Calculation of band gaps for crystals that contain magnesium

Below, 16 crystals that contain magnesium are listed together with their band gaps, which were obtained from PBE calculations in GPAW 26.7.0. Prior to these calculations, all structures were relaxed with LDA. The values of mean atomic mass were obtained from the formula, not from the calculations. Calculated with PBE, band gaps usually come out smaller than measured ones.

```
crystal         structure  band gap (eV)  mean atomic mass (u)
Mg3Hf3Tl2            Amm2          0.000                 127.1
MgPbS2                R3m          1.190                  73.9
MgZnCd4Se3S3           Pm          1.198                  72.7
MgHgS2                R3m          0.927                  72.3
MgMn2Se4           spinel          0.000                  64.3
Mg3Cd          Cu3Au type          0.000                  46.3
Mg2TiSn3O10            Cm          2.889                  38.3
Mg2Zn3O5               Cm          1.681                  32.5
MgZnO2             P4/mmm          1.821                  30.4
MgZnO2               Cmmm          2.148                  30.4
MgZnO2              Fd-3m          3.003                  30.4
MgScGaO4              R3m          3.516                  29.0
Mg2Sc2AlGaO8           Pm          3.940                  25.9
MgBe2P2             P-3m1          1.014                  20.9
MgO           zinc blende          3.824                  20.2
MgO             rock salt          5.127                  20.2
```

Where the mean atomic mass is higher, the band gap is mostly smaller. An exception is found in Mg2TiSn3O10 and MgBe2P2: the mean atomic mass of Mg2TiSn3O10 is higher (38.3 u against 20.9 u), yet its band gap is larger (2.889 eV against 1.014 eV). A deviation of the same kind is observed for MgPbS2 relative to Mg3Cd. The mean atomic mass of MgPbS2 is higher, at 73.9 u against 46.3 u, but a larger band gap is obtained for it (1.190 eV against 0.000 eV). Among the crystals, 9 contain oxygen. Their mean band gap is 3.105 eV, against 0.618 eV for the remainder.